A table of effective electron mass and minimum direct gap for crystals that contain iodine

We calculated the effective electron mass and minimum direct gap of 7 crystals that contain iodine with TPSS, using VASP 6.6.1, and list them in the table. Only the mean atomic mass is not a calculated result. It is obtained from the formula.

| crystal | structure | electron mass (mₑ) | minimum direct gap (eV) | mean atomic mass (u) |
|---|---|---|---|---|
| TlGeI3 | cubic perovskite | 0.08 | 0.46 | 131.54 |
| Cs3SbAsI9 | P3m1 | 0.34 | 1.75 | 124.11 |
| CsSrI3 | cubic perovskite | 0.34 | 4.26 | 120.25 |
| K2PtI6 | Fm-3m | 0.37 | 0.59 | 114.96 |
| RbGeI3 | cubic perovskite | 0.10 | 0.61 | 107.76 |
| KGeI3 | cubic perovskite | 0.10 | 0.56 | 98.49 |
| NaGeI3 | cubic perovskite | 0.08 | 0.47 | 95.26 |

The largest minimum direct gap belongs to CsSrI3 (4.26 eV) and the smallest to TlGeI3 (0.46 eV). On the whole, the minimum direct gap is larger where the effective electron mass is larger, although the rule is not strict.

One exception is K2PtI6, which has a larger effective electron mass than Cs3SbAsI9 (0.37 mₑ against 0.34 mₑ) but a smaller minimum direct gap (0.59 eV against 1.75 eV). Averaged over the 4 crystals that contain germanium, the minimum direct gap comes to 0.53 eV. For the remaining crystals the mean is 2.20 eV.